# Calculated maximum atomic spin moment and density of states near the Fermi level of crystals that contain potassium

Using SIESTA at the PBE level, we obtain the maximum atomic spin moment and density of states near the Fermi level of 8 crystals that contain potassium, listed in the table. We take the crystal structures as relaxed with PBEsol and do not relax them again. Whether each crystal can be made lies outside what these calculations show, and some exist only on paper.

| crystal | max. spin moment of an atom (μB) | DOS within 0.2 eV of the Fermi level (states/eV per atom) |
|---|---|---|
| KFe2As2 (I4/mmm) | 0.89 | 0.817 |
| KVCuN2 (P-4m2) | 0.91 | 0.344 |
| Rb2KVF6 (Fm-3m) | 1.81 | 0.755 |
| KMnIrAs2 (I-4m2) | 2.42 | 0.331 |
| K2LiMnF6 (Fm-3m) | 3.58 | 0.439 |
| K2MnAgF6 (Fm-3m) | 3.70 | 0.204 |
| K2MnAuF6 (Fm-3m) | 3.71 | 0.145 |
| K2MnCuF6 (Fm-3m) | 4.05 | 0.171 |

Among the crystals, K2MnCuF6 reaches the largest maximum atomic spin moment with 4.05 μB, while KFe2As2 shows the smallest maximum atomic spin moment with 0.89 μB. Crystals with a higher density of states near the Fermi level mostly have a smaller maximum atomic spin moment. Rb2KVF6 departs from this tendency. Its density of states near the Fermi level is higher than that of KVCuN2 (0.755 states/eV per atom against 0.344 states/eV per atom), but its maximum atomic spin moment is larger (1.81 μB against 0.91 μB). The 5 crystals that contain manganese have a mean maximum atomic spin moment of 3.49 μB, and the others have one of 1.20 μB.